# Density of states near the Fermi level, density and formation energy of crystals of space group Amm2 that contain silicon

We calculated the density of states near the Fermi level, density and formation energy of 12 crystals of space group Amm2 that contain silicon with r2SCAN in VASP. The results are collected in the table below. Only the mean atomic mass does not come from the calculations. It is computed from the formula.

```
crystal	DOS within 0.2 eV of the Fermi level (states/eV per atom)	density (g/cm³)	formation energy (eV/atom)	mean atomic mass (u)
PdWMoSi3	0.691	9.2	0.01	78.41
NbWSi4	0.524	7.6	-0.11	64.85
TiNiSi4	0.509	4.6	-0.14	36.48
TiPtSi4	0.468	6.9	-0.14	59.21
W2Si3Ge	0.083	10.5	-0.18	87.43
TiMoSi4	0.498	5.0	-0.29	42.69
Mo2Si3Ge	0.073	7.0	-0.35	58.13
TiVSi4	0.444	4.3	-0.40	35.19
Ni3Pd2RuSi3	0.440	8.6	-0.56	63.80
Pd2Pt3RuSi3	0.421	12.5	-0.64	109.27
Ti2TaPd3Si3	0.440	8.4	-0.76	75.58
Zr2Ru3MoSi3	0.544	8.1	-0.79	73.98
```

The mean atomic mass and the density tend to rise together: a higher mean atomic mass usually goes with a higher density. The tendency does not hold for Zr2Ru3MoSi3 and Ni3Pd2RuSi3. For Zr2Ru3MoSi3, the mean atomic mass is 73.98 u and the density is 8.1 g/cm³. For Ni3Pd2RuSi3, they are 63.80 u and 8.6 g/cm³. So Zr2Ru3MoSi3 has the higher mean atomic mass but the lower density. At first it may seem odd that Zr2Ru3MoSi3 has the heavier atoms but the lower density. Density, however, is the mean atomic mass divided by the volume per atom. The volume per atom of Zr2Ru3MoSi3 is 15.2 Å³, against 12.3 Å³ for Ni3Pd2RuSi3, and this difference in volume is large enough to decide the comparison.